Below are the elastic constant C44, transverse speed of sound, elastic constant C11 and elastic constant C13 of 16 crystals of four elements, all calculated with MACE-MPA-0 in MACE 0.3.16.

| crystal | structure | C44 (GPa) | transverse speed of sound (km/s) | C11 (GPa) | C13 (GPa) |
|---|---|---|---|---|---|
| RbKSn2O3 | R-3m | 9.77 | 2.012 | 66.51 | 3.9 |
| Cs2Rb2Br2O | I4/mmm | 3.07 | 1.300 | 27.14 | 6.3 |
| AlGa2Sb2As | P3m1 | 22.71 | 2.334 | 95.24 | 28.4 |
| BaTaPO2 | P4/mmm | 37.92 | 2.919 | 218.35 | 40.2 |
| Sc2CuAgS4 | I-4 | 14.46 | 1.703 | 64.14 | 57.2 |
| Sr2TiOsS6 | I4/m | 19.07 | 2.384 | 120.18 | 60.4 |
| Hf2Ge3SnO9 | P3m1 | 32.80 | 2.591 | 215.73 | 63.9 |
| HfNbPb2O6 | I4mm | 20.02 | 1.945 | 179.61 | 77.9 |
| Ca2ZrHfO6 | P4/mmm | 61.48 | 3.991 | 271.23 | 79.0 |
| Ba2SrZr3O9 | P4/mmm | 73.39 | 3.881 | 294.19 | 80.2 |
| Ba2CaHf3O9 | P4/mmm | 71.54 | 3.426 | 313.03 | 85.0 |
| Ni6Cu2AuSn3 | P-3m1 | 28.91 | 1.622 | 240.78 | 102.3 |
| HfTaNbC3 | I4mm | 185.69 | 4.287 | 601.56 | 145.6 |
| FeCo2Ni4Pt | P-4m2 | 135.48 | 3.103 | 301.56 | 168.8 |
| WMoSiC | P3m1 | 88.15 | 2.841 | 344.28 | 187.1 |
| TiVMoN3 | P3m1 | 132.60 | 3.910 | 424.79 | 202.2 |

Where the elastic constant C44 is higher, the transverse speed of sound tends to be higher too. Against this, FeCo2Ni4Pt has a higher elastic constant C44 than Ca2ZrHfO6 (135.48 GPa against 61.48 GPa), while its transverse speed of sound is lower: 3.103 km/s against 3.991 km/s. A mean transverse speed of sound of 2.075 km/s holds for the 3 crystals that contain tin, compared with 2.925 km/s for the others. Looking at transverse speed of sound, HfTaNbC3 comes out highest at 4.287 km/s and Cs2Rb2Br2O lowest at 1.300 km/s.

These results don't settle which of the crystals can be made. A few of them exist only on paper.